# Density of states near the Fermi level, distance to the site's neighbours and change in volume per atom for a set of point defects in crystals that contain osmium

Each row gives one of 6 point defects in crystals that contain osmium. The columns hold the density of states near the Fermi level, distance to the site's neighbours and change in volume per atom, as calculated with PBEsol in Quantum ESPRESSO.

| crystal | crystal structure | defect | DOS within 0.4 eV of the Fermi level (states/eV per atom) | mean distance to neighbours (Å) | change in volume (%) |
|---|---|---|---|---|---|
| OsMo3 | Pm-3n | Co-doped, cell of 32 atoms | 0.993 | 2.7216 | −0.8 |
| YOs2 | P6_3/mmc | 25% Sc | 0.919 | 3.1070 | −1.8 |
| Os | hcp | Ru-doped, cell of 36 atoms | 0.567 | 2.6957 | −0.1 |
| Ba2LiOsO6 | Fm-3m | 4.17% S | 0.489 | 2.2546 | 3.3 |
| K2OsBr6 | Fm-3m | Cl-doped, cell of 36 atoms | 0.445 | 2.3285 | −0.6 |
| TiOs | CsCl type | Pt-doped, cell of 32 atoms | 0.310 | 2.6901 | 0.3 |

- The distance to the site's neighbours is largest for YOs2 with 25% Sc, with 3.1070 Å. It is smallest for Ba2LiOsO6 with 4.17% S, with 2.2546 Å.
- Crystals with a larger change in volume per atom mostly have a smaller distance to the site's neighbours. The tendency has exceptions.
- Compare Ru-doped Os with Cl-doped K2OsBr6. The change in volume per atom of Ru-doped Os is larger, at −0.1 % versus −0.6 %. Its distance to the site's neighbours, at 2.6957 Å versus 2.3285 Å, is larger all the same.